### Mean nearest-neighbour distance and surface energy of films with (110) faces

For 12 films with (110) faces I calculated the mean nearest-neighbour distance and surface energy with EAM, using LAMMPS 22 Jul 2025, and collected the results below.

```
crystal        crystal structure    film  mean nearest-neighbour distance (Å)  surface energy (J/m²)
Al2Cu(110)                  Pmmm   8.7 Å                                 2.60                    1.2
Ta(110)                      bcc  16.3 Å                                 2.85                    1.8
CoNi2Cu(110)                P4mm   5.3 Å                                 2.48                    1.8
AlNi(110)              CsCl type  16.2 Å                                 2.44                    1.9
Ni(110)                      fcc   9.8 Å                                 2.45                    2.0
Nb(110)                      bcc   9.4 Å                                 2.77                    2.0
Ni5Pt(110)                  Pmmm   8.4 Å                                 2.49                    2.1
TiTa4Mo5(110)             P4/mmm   6.8 Å                                 2.74                    2.1
FeCo2Pt(110)                Pmmm   8.4 Å                                 2.50                    2.2
Al5CoNi4(110)               P4/m  13.7 Å                                 2.44                    2.5
TaMo2(110)                  Fmmm   6.6 Å                                 2.68                    2.5
CoNi2Pt3(110)             P4/mmm   3.8 Å                                 2.55                    2.6
```

The highest surface energy belongs to CoNi2Pt3(110) (2.6 J/m²), the lowest to Al2Cu(110) (1.2 J/m²). Mean nearest-neighbour distance and surface energy show no clear connection in this set of crystals.